Computed change in volume per atom and maximum gap near the Fermi level of point defects in crystals that contain selenium

For 12 point defects in crystals that contain selenium, the change in volume per atom and maximum gap near the Fermi level given below were calculated with PBEsol using the unnamed plane-wave code.

| crystal | crystal structure | defect | change in volume (%) | max. gap near the Fermi level (eV) |
|---|---|---|---|---|
| Pb2TeSe | R-3m | As-doped, cell of 28 atoms | -1.189 | 0.3 |
| ZnCdSeS | R3m | B-doped, cell of 32 atoms | 2.450 | 0.6 |
| CdAg2SnSeS3 | Cm | 16.7% Cl | 2.964 | 0.4 |
| Ga2Se2S | Imm2 | As-doped, cell of 45 atoms | -0.442 | 1.3 |
| Cd3TeSe2 | Cmc2_1 | Sb-doped, cell of 36 atoms | 0.920 | 0.3 |
| CdSe | zinc blende | Sb-doped, cell of 32 atoms | 2.356 | 0.7 |
| Cd5HgSe5S | R3 | Mg-doped, cell of 24 atoms | -0.625 | 0.4 |
| Gd4TiSe4O4 | C2/m | 25% Cl | 0.011 | 0.9 |
| Li2In2SeS3 | C2 | 16.7% P | 0.862 | 1.1 |
| ZnCu2SiSe4 | Pmn2_1 | 25% Cd | 1.446 | 0.5 |
| BeSe | zinc blende | 3.7% I | 1.062 | 2.5 |
| ZnIn2Se4 | I-4 | Pb-doped, −1% biaxial strain in the (001) plane, cell of 35 atoms | 0.968 | 0.6 |

The maximum gap near the Fermi level and the change in volume per atom vary here without a clear connection. Of the crystals listed, 5 contain cadmium. Their mean change in volume per atom is 1.613 %, compared with 0.388 % for the others. Among these crystals, As-doped Pb2TeSe has the smallest change in volume per atom, -1.189 %, while that of CdAg2SnSeS3 with 16.7% Cl is largest, 2.964 %.